**Computed formation energy and lattice parameter a of crystals of space group Fm-3m that contain oxygen**

The following formation energy and lattice parameter a of 9 crystals of space group Fm-3m that contain oxygen were calculated with the unnamed plane-wave code at the PBEsol level.

| crystal | formation energy (eV/atom) | a (Å) |
|---|---|---|
| LiOsGe2O6 | -0.9512 | 7.5898 |
| Ba2LaNbO6 | -3.0636 | 8.6411 |
| BaSrMn2O6 | -2.2818 | 7.6688 |
| WSeO6 | -1.1692 | 7.2908 |
| Sr2ZrSnO6 | -2.8273 | 8.1838 |
| ZrHfCd2O6 | -2.1829 | 8.1547 |
| LaNbSn2O6 | -2.0121 | 8.5532 |
| KBaV2O6 | -2.5343 | 7.6754 |
| Cd2SiSnO6 | -1.5256 | 7.5656 |

Among these crystals, the largest lattice parameter a belongs to Ba2LaNbO6 and the smallest lattice parameter a to WSeO6. A higher formation energy generally goes with a smaller lattice parameter a across these crystals. The tendency does not hold for LaNbSn2O6 and KBaV2O6. With a higher formation energy (-2.0121 eV/atom against -2.5343 eV/atom), LaNbSn2O6 still has a larger lattice parameter a (8.5532 Å against 7.6754 Å).